The table lists elastic constant C13, band gap and maximum zone-centre phonon frequency without LO shift for 13 crystals of space group P-3m1, calculated with LDA in VASP 6.6.1.

```
crystal    C13 (GPa)  band gap (eV)  max. phonon at Γ, no LO shift (cm⁻¹)
BaCa2Bi2       23.33           1.00                                176.57
BaCa2Sb2       24.93           1.04                                188.42
CoAgSb2        81.15           0.00                                213.17
Ba2TiNbS6      26.50           0.00                                394.93
Sr2CaF6        68.80           6.87                                400.93
LiAuSn2        21.48           0.00                                410.62
Be2CuAs2       73.29           0.00                                465.49
MgBe2As2       36.15           0.27                                486.77
Ca2ZnO3        93.74           3.35                                534.92
Ca2MgO3        78.76           3.84                                574.24
CrWMo2N4      242.05           0.00                                627.63
HfTi2CN2      183.73           0.00                                641.33
Sc2AlN3       108.62           0.19                                711.56
```

As a rule, where the elastic constant C13 is higher, the maximum zone-centre phonon frequency without LO shift is higher too. Not every pair follows the rule. The elastic constant C13 of CoAgSb2 is higher than that of MgBe2As2, 81.15 GPa against 36.15 GPa, yet its maximum zone-centre phonon frequency without LO shift, 213.17 cm⁻¹, is lower than that of MgBe2As2, 486.77 cm⁻¹.